**Data on crystals that contain chromium: degree of spin polarisation near the Fermi level, density of states near the Fermi level and maximum atomic spin moment**

This table gives degree of spin polarisation near the Fermi level, density of states near the Fermi level and maximum atomic spin moment for 16 crystals that contain chromium. They were computed in VASP at the PBEsol level.

| crystal | structure | degree of spin polarisation (%) | DOS within 0.2 eV of the Fermi level (states/eV per atom) | max. spin moment of an atom (μB) |
|---|---|---|---|---|
| CrMoN2 | R-3m | 38.2 | 0.64 | 2.50 |
| TiCr3N4 | Pm-3m | 51.5 | 0.75 | 2.32 |
| CrCoSi2 | P2_1 | 9.8 | 0.80 | 0.37 |
| CrFeTeSe | P3m1 | 71.4 | 0.52 | 3.01 |
| HfTi2Cr2N5 | R3m | 9.3 | 0.41 | 2.37 |
| Cr2SbCl | R-3m | 72.5 | 0.34 | 3.69 |
| CrIn2F4 | I4/mmm | 41.0 | 0.34 | 3.35 |
| NbCrO4 | I-4m2 | 70.1 | 0.14 | 2.71 |
| KYCrO3 | Imm2 | 74.4 | 0.43 | 2.72 |
| MnCrSb2 | Pnnm | 5.4 | 0.57 | 2.90 |
| LuCrGe2 | Cmcm | 8.9 | 0.73 | 1.76 |
| Cr3PtN | Pm-3m | 5.6 | 1.36 | 0.33 |
| Sr2CrGeO6 | P-3m1 | 100.0 | 0.49 | 1.89 |
| Hf2Ti2CrN5 | I4mm | 12.9 | 0.37 | 2.32 |
| BaYCrCuO5 | P4mm | 79.0 | 0.30 | 2.47 |
| Cr2CN | P4/mmm | 27.4 | 0.72 | 1.89 |

Crystals with a larger maximum atomic spin moment mostly have a lower density of states near the Fermi level. CrFeTeSe departs from this pattern relative to BaYCrCuO5. Its maximum atomic spin moment is larger, 3.01 μB against 2.47 μB, while its density of states near the Fermi level is higher, 0.52 states/eV per atom against 0.30 states/eV per atom. The highest density of states near the Fermi level in the table belongs to Cr3PtN, at 1.36 states/eV per atom, and the lowest to NbCrO4, at 0.14 states/eV per atom. Splitting the table gives a mean density of states near the Fermi level of 0.34 states/eV per atom for the 4 crystals that contain oxygen and 0.63 states/eV per atom for all others.